**Crystals of four elements: Young's modulus, bulk modulus, formation energy and Poisson's ratio**

For 9 crystals of four elements, the Young's modulus, bulk modulus, formation energy and Poisson's ratio were calculated with SevenNet-l3i5, using SevenNet 0.13.0, and the results are collected in the following table.

```json
[
  {"crystal": "Ba4Zr3HfO12 (Im-3m)", "Young's modulus (GPa)": 227, "bulk modulus (GPa)": 150.73, "formation energy (eV/atom)": -3.2695, "Poisson's ratio": 0.2495},
  {"crystal": "Zr2Hf2C3N (R-3m)", "Young's modulus (GPa)": 347, "bulk modulus (GPa)": 231.57, "formation energy (eV/atom)": -1.1828, "Poisson's ratio": 0.2502},
  {"crystal": "HfTa4NbSi12 (I222)", "Young's modulus (GPa)": 221, "bulk modulus (GPa)": 181.36, "formation energy (eV/atom)": -0.5074, "Poisson's ratio": 0.2965},
  {"crystal": "LaGa2BiO6 (P4/mmm)", "Young's modulus (GPa)": 220, "bulk modulus (GPa)": 182.91, "formation energy (eV/atom)": -1.9705, "Poisson's ratio": 0.2995},
  {"crystal": "BaSrTa2O6 (P4/mmm)", "Young's modulus (GPa)": 184, "bulk modulus (GPa)": 182.01, "formation energy (eV/atom)": -2.8668, "Poisson's ratio": 0.3318},
  {"crystal": "Ba2CaTa3O9 (P-3m1)", "Young's modulus (GPa)": 176, "bulk modulus (GPa)": 182.48, "formation energy (eV/atom)": -2.8282, "Poisson's ratio": 0.3390},
  {"crystal": "Y2ScAl2N5 (R3m)", "Young's modulus (GPa)": 115, "bulk modulus (GPa)": 141.30, "formation energy (eV/atom)": -1.3019, "Poisson's ratio": 0.3647},
  {"crystal": "CoNiPt2Ge4 (Pm)", "Young's modulus (GPa)": 97, "bulk modulus (GPa)": 144.69, "formation energy (eV/atom)": -0.3870, "Poisson's ratio": 0.3885},
  {"crystal": "NiPd3Ir2Si3 (Pm)", "Young's modulus (GPa)": 126, "bulk modulus (GPa)": 204.41, "formation energy (eV/atom)": -0.6239, "Poisson's ratio": 0.3974}
]
```

A higher Young's modulus is, for the most part, accompanied by a lower Poisson's ratio. One departure concerns Zr2Hf2C3N and Ba4Zr3HfO12. With a Young's modulus of 347 GPa, Zr2Hf2C3N exceeds Ba4Zr3HfO12 (227 GPa), while its Poisson's ratio, at 0.2502, is higher than that of Ba4Zr3HfO12, at 0.2495. Of the crystals in the table, 3 contain hafnium. Their mean Poisson's ratio is 0.2654, while that of the remaining crystals is 0.3535. Within this set, the highest Poisson's ratio belongs to NiPd3Ir2Si3 (0.3974), while the lowest Poisson's ratio is found for Ba4Zr3HfO12 (0.2495).